For 9 crystals of three elements, the volume per atom and density were calculated with PBE using VASP, and the results are given below.

```
crystal  structure  volume per atom (Å³)  density (g/cm³)
CdHg2S3       R-3m                  23.7              7.1
Zn4Te3O      I-43m                  22.2              6.2
Pt2SnP    P6_3/mmc                  18.4             12.2
CaAl4O        Cmmm                  18.0              2.5
Ba3TaH9      P-3m1                  16.2              4.7
LaTiH3      P4/mmm                  14.2              4.4
AlB2N3       P-62m                  11.3              2.2
LiMgB4      P6/mmm                   9.3              2.2
TiBH        P6/mmm                   7.8              4.2
```

Crystals with a larger volume per atom tend to have a higher density as well. One deviation is found for CaAl4O and LaTiH3. The volume per atom is 18.0 Å³ for CaAl4O and 14.2 Å³ for LaTiH3, while the density is 2.5 g/cm³ and 4.4 g/cm³, so the density of CaAl4O is lower despite its larger volume per atom.

An additional exception is observed when AlB2N3 is compared with TiBH. The volume per atom of AlB2N3 is larger (11.3 Å³ against 7.8 Å³), whereas its density (2.2 g/cm³) is lower than that of TiBH (4.2 g/cm³). The relation used for density is the mean atomic mass divided by the volume per atom. For masses in u and volumes in Å³, a factor of 1.6605 is applied to express the result in g/cm³. A mean density of 2.9 g/cm³ is obtained for the 3 crystals that contain boron, compared with 6.2 g/cm³ for the others.